For each of 7 crystals of space group P4/mmm, the Debye temperature and volume per atom were calculated with r2SCAN+rVV10 using the unnamed plane-wave code and are given in the table below.

| crystal | elastic Debye temperature (K) | volume per atom (Å³) |
|---|---|---|
| MgHfAl2O6 | 724 | 9.4 |
| CaHfAl2O6 | 757 | 9.6 |
| SrHfAl2O6 | 714 | 9.9 |
| ScPb2SbO6 | 460 | 13.3 |
| CaPd5Se | 279 | 16.8 |
| Ti2CN | 988 | 9.7 |
| SnPbTe2 | 206 | 33.0 |

Ti2CN has the highest Debye temperature in the table, 988 K, and SnPbTe2 the lowest, 206 K. Most crystals with a larger volume per atom show a lower Debye temperature. The tendency does not hold for Ti2CN and MgHfAl2O6. Although Ti2CN has the larger volume per atom, 9.7 Å³ against 9.4 Å³, its Debye temperature of 988 K is higher than the 724 K of MgHfAl2O6.